The numbers below are calculated, not measured: band gaps for 12 crystals that contain carbon, obtained with B3LYP in VASP 6.6.1. Before these calculations, the structures had been relaxed with a different method, PBE. Unlike the other columns, the mean atomic mass is simply worked out from the formula.

| crystal | band gap (eV) | mean atomic mass (u) |
|---|---|---|
| SnC (zinc blende) | 1.8 | 65.36 |
| Ge5C3 (P-43m) | 0.5 | 49.90 |
| KPbCO3F (P-6m2) | 4.8 | 46.47 |
| SiSnC2 (P6_3mc) | 2.5 | 42.70 |
| HfTiSi2C4 (P3m1) | 2.3 | 41.32 |
| KCdCO3F (P-6m2) | 3.8 | 32.93 |
| Si4SnC5 (P3m1) | 2.1 | 29.11 |
| Ti2CO2 (I-4m2) | 2.5 | 27.95 |
| KCaCO3F (P-6m2) | 6.3 | 22.60 |
| SiC (zinc blende) | 3.0 | 20.05 |
| SiCO4 (C222_1) | 8.7 | 17.35 |
| NaLiC2 (Imm2) | 5.3 | 13.49 |

Looking down the columns, crystals with a larger band gap usually show a lower mean atomic mass. For KPbCO3F and Si4SnC5, the band gap is 4.8 eV and 2.1 eV, and the mean atomic mass is 46.47 u and 29.11 u. Here the crystal with the larger band gap has the higher mean atomic mass, against the tendency. The 5 crystals that contain oxygen have a mean band gap of 5.2 eV, and the rest have a mean of 2.5 eV. In this set, SiCO4 has the largest band gap, 8.7 eV, and Ge5C3 the smallest, 0.5 eV.

A word of caution: this kind of calculation says nothing about whether each crystal can actually be made, and some are known only on paper.